For 7 crystals that contain lithium, the table lists shear modulus, elastic constant C33 and elastic constant C13. These are calculated values, obtained with PBEsol in VASP.

\begin{tabular}{lrrrr}
\hline
crystal & structure & shear modulus (GPa) & C33 (GPa) & C13 (GPa) \\
\hline
Li2AlGaSe4 & I-4 & 16.9 & 52 & 34.62 \\
LiSiBSe4 & I-4 & 19.1 & 52 & 34.36 \\
LiAsF6 & R-3 & 17.7 & 57 & 14.10 \\
LiAg & I4\_1/amd & 20.6 & 82 & 50.29 \\
LiScS2 & R-3m & 40.1 & 93 & 27.71 \\
LiRhO2 & R-3m & 51.2 & 164 & 76.70 \\
Li7NbO6 & R3 & 58.8 & 179 & 65.30 \\
\hline
\end{tabular}

The table suggests that the shear modulus tends to be higher in crystals whose elastic constant C33 is higher, at least as a rule. Take LiAsF6 and LiSiBSe4, which do not fit: the elastic constant C33 of LiAsF6 is higher (57 GPa, against 52 GPa for LiSiBSe4), whilst its shear modulus is lower (17.7 GPa, against 19.1 GPa). The shear modulus is highest for Li7NbO6, at 58.8 GPa, and lowest for Li2AlGaSe4, at 16.9 GPa.